We calculated the interlayer binding energy and band gap of 11 sheets that contain selenium with rev-vdW-DF2, using VASP. The results are listed below.

| crystal | form | binding energy of the two layers (J/m²) | band gap (eV) |
|---|---|---|---|
| GeSe | parallel, Ge over Se | 0.16 | 1.540 |
| MoSe2 | parallel, Se over Se | 0.23 | 1.391 |
| MoTeSe | turned 180°, Te over Se | 0.24 | 0.749 |
| Sc2GeTe2Se2 | turned 180°, Se over Se | 0.27 | 0.000 |
| BiSbSe3 | parallel, Se over Sb | 0.29 | 0.438 |
| HgGeSe2 | turned 180°, Se over Hg | 0.30 | 0.000 |
| Ge2BiSbSe5 | turned 180°, Se over Sb | 0.31 | 0.352 |
| WTeSe | turned 180°, Te over a hollow | 0.32 | 0.871 |
| GeBiSbSe4 | turned 180°, Se over a deeper Se | 0.32 | 0.000 |
| TiSe2 | turned 180°, Se over a deeper Se | 0.35 | 0.000 |
| NbTeSe | turned 180°, Se over Nb | 0.40 | 0.000 |

The interlayer binding energy and the band gap tend to move in opposite directions: a higher interlayer binding energy usually comes with a smaller band gap. WTeSe and Sc2GeTe2Se2 run counter to this tendency. The interlayer binding energy of WTeSe (0.32 J/m²) exceeds that of Sc2GeTe2Se2 (0.27 J/m²), whereas the band gap of WTeSe (0.871 eV) is larger than that of Sc2GeTe2Se2 (0.000 eV).